Computed densities of states near the Fermi level of crystals that contain antimony

Using GPAW with PBEsol, the densities of states near the Fermi level were calculated for 13 crystals that contain antimony, and the table below presents them side by side. The structures used here were not relaxed with the same method but had been relaxed beforehand with PBE. While the other values are calculated, the mean atomic mass simply follows from the chemical formula of each crystal.

| crystal | structure | mean atomic mass (u) | DOS within 0.2 eV of the Fermi level (states/eV per atom) |
|---|---|---|---|
| AlGaSbP | R3m | 62 | 0.039 |
| AlIn3SbN3 | Pmm2 | 67 | 0.141 |
| AlGa2Sb2P | P3m1 | 73 | 0.051 |
| Zn5Sb | R32 | 75 | 0.284 |
| InNi2Sb | Immm | 88 | 0.560 |
| Li2Ag2Sn2Sb3As | Fmm2 | 91 | 0.179 |
| InBSb2 | P-4m2 | 92 | 0.145 |
| In3Ni3Sb2 | Pmm2 | 96 | 0.633 |
| NaPdPtSb | P3m1 | 112 | 0.538 |
| LaYRu4Sb4 | C2/m | 112 | 0.499 |
| CrWSb2 | P-6m2 | 120 | 0.671 |
| MnPtSb | half-Heusler | 124 | 0.308 |
| BiSbTe2Se | Imm2 | 133 | 0.647 |

The density of states near the Fermi level ranges from 0.039 states/eV per atom for AlGaSbP up to 0.671 states/eV per atom for CrWSb2, so these two crystals mark the lowest and the highest density of states near the Fermi level in the table. The table suggests that the density of states near the Fermi level follows the mean atomic mass in the same direction, so that a higher mean atomic mass generally goes along with a higher density of states near the Fermi level. A counterexample is provided by MnPtSb, whose mean atomic mass of 124 u is higher than the 96 u of In3Ni3Sb2, while its density of states near the Fermi level (0.308 states/eV per atom) is nevertheless lower than the 0.633 states/eV per atom of In3Ni3Sb2.